# Band gap, surface energy and ionisation energy of films that contain gallium

Below are band gap, surface energy and ionisation energy of 8 films that contain gallium. None of the values is measured. They were computed in the unnamed code with r2SCAN.

| crystal | crystal structure | film | band gap (eV) | surface energy (J/m²) | ionisation energy (eV) |
|---|---|---|---|---|---|
| Al2GaAs2P(11-20) | P3m1 | 4.0 Å | 2.28 | 0.7 | 5.89 |
| AlGaPN(11-20) | R3m | 6.9 Å | 0.99 | 0.5 | 4.96 |
| GaBiO3(001) | Pcca | 14.9 Å | 2.29 | 1.4 | 4.84 |
| GaInO3(0001) | R-3 | 14.1 Å | 2.35 | 1.3 | 6.24 |
| AlGaIn4As6(010) | Cm | 12.6 Å | 1.08 | 0.6 | 5.08 |
| GaBiTeO6(11-20) | P312 | 5.2 Å | 2.71 | 1.1 | 7.53 |
| RbGaSbH(11-20) | P3m1 | 4.4 Å | 1.43 | 0.4 | 4.07 |
| AlGa3PN3(010) | Cm | 6.7 Å | 2.03 | 0.9 | 5.55 |

At the top of the band gap range is GaBiTeO6(11-20), with 2.71 eV. At the bottom is AlGaPN(11-20), with 0.99 eV. The surface energy and the band gap tend to rise together. Crystals with a higher surface energy mostly have a larger band gap.

Not every pair fits. For GaBiO3(001), the surface energy is 1.4 J/m², higher than the 1.1 J/m² of GaBiTeO6(11-20). Its band gap of 2.29 eV is smaller than the 2.71 eV of GaBiTeO6(11-20). Mean band gap: 2.45 eV for the 3 crystals that contain oxygen, 1.56 eV for all others.